# A table of crystals of space group R3m with their density, maximum zone-centre phonon frequency without LO shift and mean nearest-neighbour distance

Below are 14 crystals of space group R3m. Their density, maximum zone-centre phonon frequency without LO shift and mean nearest-neighbour distance come from PET-OMat-S calculations carried out in UPET.

```
crystal	density (g/cm³)	max. phonon at Γ, no LO shift (cm⁻¹)	mean nearest-neighbour distance (Å)
MgTiO3	3.3	705	1.877
Al4SnC2	3.8	809	2.165
AlIn2B2P5	3.8	714	2.177
Al2In3AsP4	4.0	437	2.468
AlBAsN	4.1	833	1.804
Al4InSb4N	4.4	688	2.489
Ge3N2	5.8	519	2.125
Mn3CoN	7.3	710	1.790
InAg2BiSb2	7.9	113	2.968
Hg2Pb3SeS4	8.0	225	2.917
Fe2CoNi	8.4	295	2.503
Cd2AgAuBi2	9.9	115	2.946
Fe3Ni3Pt	10.5	303	2.495
Ti3Ru7W3	11.8	314	2.595
```

A larger mean nearest-neighbour distance tends to go with a lower maximum zone-centre phonon frequency without LO shift in this table. The tendency does not hold for Al4SnC2 and MgTiO3. Although Al4SnC2 has the larger mean nearest-neighbour distance, 2.165 Å compared with 1.877 Å, its maximum zone-centre phonon frequency without LO shift of 809 cm⁻¹ is higher than the 705 cm⁻¹ of MgTiO3.